This section reports calculated density of states near the Fermi level, change in volume per atom and distance to the site's neighbours for 8 ruthenium-doped crystals. All values come from PBEsol calculations carried out in GPAW.

| crystal | crystal structure | defect | DOS within 0.4 eV of the Fermi level (states/eV per atom) | change in volume (%) | mean distance to neighbours (Å) |
|---|---|---|---|---|---|
| LiGa2Ni | Heusler | Ru-doped, cell of 32 atoms | 0.3 | 1.162 | 2.5768 |
| CoSi2 | fluorite | Ru-doped, cell of 24 atoms | 0.4 | 2.247 | 2.4108 |
| Cu | fcc | Ru-doped, cell of 27 atoms | 0.4 | 1.037 | 2.5507 |
| Al4CuIr | I422 | Ru-doped, cell of 24 atoms | 0.4 | -0.120 | 2.5489 |
| AlNi | CsCl type | Ru-doped, cell of 32 atoms | 0.5 | 0.981 | 2.5237 |
| FeNiAs4 | R-3m | Ru-doped, cell of 24 atoms | 0.6 | 1.508 | 2.5368 |
| ZrCo2Si2 | I4/mmm | Ru-doped, cell of 25 atoms | 0.6 | 1.688 | 2.2952 |
| FeW3 | Fm-3m | Ru-doped, cell of 32 atoms | 0.8 | -0.501 | 2.6668 |

Crystals with a larger change in volume per atom tend, on the whole, to have a smaller distance to the site's neighbours. One departure from the trend involves Ru-doped LiGa2Ni and Ru-doped Al4CuIr. The change in volume per atom is 1.162 % for Ru-doped LiGa2Ni and -0.120 % for Ru-doped Al4CuIr, whereas the distance to the site's neighbours is 2.5768 Å and 2.5489 Å respectively, so the distance to the site's neighbours of Ru-doped LiGa2Ni is larger despite its larger change in volume per atom. In terms of distance to the site's neighbours, Ru-doped FeW3 (2.6668 Å) and Ru-doped ZrCo2Si2 (2.2952 Å) mark the two ends of the range.